### Computed minimum direct gap and mean nearest-neighbour distance across sheets that contain selenium

Below are 14 sheets that contain selenium with their minimum direct gap and mean nearest-neighbour distance. All values were calculated with PBEsol using GPAW.

| crystal | minimum direct gap (eV) | mean nearest-neighbour distance (Å) |
|---|---|---|
| Al6TeSe3S2 | 1.944 | 2.42 |
| PbPSe3 | 1.724 | 2.38 |
| Mo3Se5S | 1.602 | 2.47 |
| Mo2TeSe2S | 1.413 | 2.48 |
| PtTeSe | 1.214 | 2.58 |
| Al4TeSeS2 | 1.197 | 2.41 |
| Zr2HfSe6 | 1.137 | 2.66 |
| As2Te2Se | 1.125 | 2.62 |
| In4Te2SeS | 0.985 | 2.68 |
| Bi2As2Te5Se | 0.937 | 2.80 |
| GaIn2Sb3Se9 | 0.920 | 2.69 |
| Zr3Se2S4 | 0.838 | 2.56 |
| AlGa2Sb3Se9 | 0.779 | 2.64 |
| Sb2As2Te5Se | 0.527 | 2.82 |

The mean nearest-neighbour distance of Sb2As2Te5Se is the largest in the table, at 2.82 Å, and that of PbPSe3 the smallest, at 2.38 Å. As a tendency, a larger minimum direct gap goes with a smaller mean nearest-neighbour distance. For Zr2HfSe6 and Zr3Se2S4 the order is different: Zr2HfSe6 has the larger minimum direct gap (1.137 eV versus 0.838 eV), while its mean nearest-neighbour distance (2.66 Å) is larger than that of Zr3Se2S4 (2.56 Å).